The table below lists the density of states near the Fermi level and maximum shift of a host atom of 12 point defects in crystals that contain platinum, all calculated with PBEsol in VASP.

```
crystal     crystal structure                                                                 defect  DOS within 0.4 eV of the Fermi level (states/eV per atom)  max. shift of a host atom (Å)
Pt2Si3               P6_3/mmc                                           Pt vacancy, cell of 29 atoms                                                       0.26                           0.60
PtIrSi2                P2_1/m                                    Si-on-Ir antisite, cell of 32 atoms                                                       0.18                           0.22
PtTeSe                   P3m1                                    Se-on-Pt antisite, cell of 27 atoms                                                       0.34                           0.21
Al3Pt2                  P-3m1                                    Al-on-Pt antisite, cell of 30 atoms                                                       0.19                           0.20
CoPtSi4                  R-3m                                      Pt interstitial, cell of 25 atoms                                                       0.22                           0.17
AlInPt                  I-4m2  Al vacancy, +3.6% biaxial strain in the (001) plane, cell of 23 atoms                                                       0.41                           0.15
LiMgPt4                   P-6      Mg-on-Pt antisite (next to 2 Li, 2 Mg and 8 Pt), cell of 36 atoms                                                       0.52                           0.09
AlGaPt10P2               Pmmm                             Pt vacancy (site 2 of 4), cell of 27 atoms                                                       0.23                           0.09
Al2Pt            antifluorite                                           Al vacancy, cell of 47 atoms                                                       0.38                           0.05
Cu5Pt                    Cmmm                             Cu vacancy (site 2 of 3), cell of 35 atoms                                                       0.36                           0.05
AuPt3                    C2/c                                    Pt-on-Au antisite, cell of 32 atoms                                                       1.19                           0.03
PtRh                     R-3m                                    Pt-on-Rh antisite, cell of 32 atoms                                                       1.55                           0.02
```

The density of states near the Fermi level ranges from 0.18 states/eV per atom for the Si-on-Ir antisite in PtIrSi2 up to 1.55 states/eV per atom for the Pt-on-Rh antisite in PtRh. The maximum shift of a host atom and the density of states near the Fermi level tend to move in opposite directions: where the maximum shift of a host atom is larger, the density of states near the Fermi level is mostly lower. The tendency does not hold for every pair. The Pt vacancy in Pt2Si3 has the larger maximum shift of a host atom (0.60 Å against 0.20 Å for the Al-on-Pt antisite in Al3Pt2), yet its density of states near the Fermi level of 0.26 states/eV per atom is higher than that of the Al-on-Pt antisite in Al3Pt2, at 0.19 states/eV per atom.